# Crystals that contain indium: minimum optical phonon frequency and density

Below are 16 crystals that contain indium. Their minimum optical phonon frequency and density were calculated with MACE-MPA-0+D3(BJ). The program was MACE 0.3.16.

```
crystal      structure  min. optical phonon at Γ (cm⁻¹)  density (g/cm³)
YAlIn2N4        I4/mmm                          -328.89            6.827
ZnIn4CdO8        F-43m                            74.23            6.676
Ti2InAgO6        I-42m                          -192.71            6.146
ScInO3          Pmn2_1                            41.56            6.123
In8SiGeO16         P-1                          -158.05            6.089
YInO3              R32                           127.36            5.991
InTe          P6_3/mmc                            16.55            5.702
InSb          wurtzite                            32.19            5.659
InSe               R3m                            42.91            5.330
InSe             P-6m2                            17.01            5.329
ScInN2             R3m                            97.66            5.181
GaIn3As2P2       P-4m2                            48.19            5.050
Al2GaInO6        P-6m2                          -213.80            5.037
Al3In3Sb5As       Pmm2                            34.94            5.027
GaInP2             R3m                            65.68            4.421
InB3PN3           Pmm2                          -140.57            3.650
```

The minimum optical phonon frequency does not tell us much about the density here. The minimum optical phonon frequency ranges from -328.89 cm⁻¹ for YAlIn2N4 to 127.36 cm⁻¹ for YInO3. 3 crystals in the table contain aluminium. Their mean minimum optical phonon frequency is -169.25 cm⁻¹. The mean for the others is 5.54 cm⁻¹.

Check the phonon table for negative frequencies. Each one stands for an imaginary frequency. Their presence means that this form of the structure is not stable.